**Calculated values: band gaps of crystals of the NiAs type**

The table lists the calculated band gaps of 6 crystals of the NiAs type, obtained with TASK in VASP. Structural relaxation was carried out beforehand with r2SCAN. Mean atomic masses are taken from the formulas, not from the calculations.

```
crystal  band gap (eV)  mean atomic mass (u)
MgSe             4.604                 51.64
GaN              2.602                 41.87
ZnSe             0.639                 72.18
AuSn             0.000                157.84
AlAs             0.000                 50.95
SiGe             0.000                 50.36
```

With almost equal mean atomic mass (51.64 u vs. 50.95 u), MgSe and AlAs still differ clearly in band gap (4.604 eV vs. 0.000 eV). The data show no clear connection between the mean atomic mass and the band gap.